**Table: band gap, interlayer binding energy and mean nearest-neighbour distance for sheets that contain tin**

Here are the calculated band gap, interlayer binding energy and mean nearest-neighbour distance for 6 sheets that contain tin, obtained with PBE+D3(BJ) in VASP 6.6.1.

| crystal | form | band gap (eV) | binding energy of the two layers (J/m²) | mean nearest-neighbour distance (Å) |
|---|---|---|---|---|
| SnTeSe | parallel, Te over Sn | 0.0 | 0.367 | 2.824 |
| SnSe2 | parallel, Se over Sn | 0.5 | 0.297 | 2.728 |
| SnSeS | parallel, S over Se | 0.6 | 0.197 | 2.640 |
| SnS2 | turned 180°, S over Sn | 1.4 | 0.301 | 2.583 |
| ZnSnSe2 | parallel, Se over a hollow | 0.6 | 0.316 | 2.565 |
| SnO2 | turned 180°, O over O | 2.3 | 0.187 | 2.118 |

Of the crystals in the table, SnO2 has the largest band gap, 2.3 eV, and SnTeSe the smallest band gap, 0.0 eV. As a tendency, a larger mean nearest-neighbour distance goes with a smaller band gap. SnS2 and ZnSnSe2 go against this. The mean nearest-neighbour distance of SnS2 is larger (2.583 Å against 2.565 Å), but its band gap is larger (1.4 eV against 0.6 eV).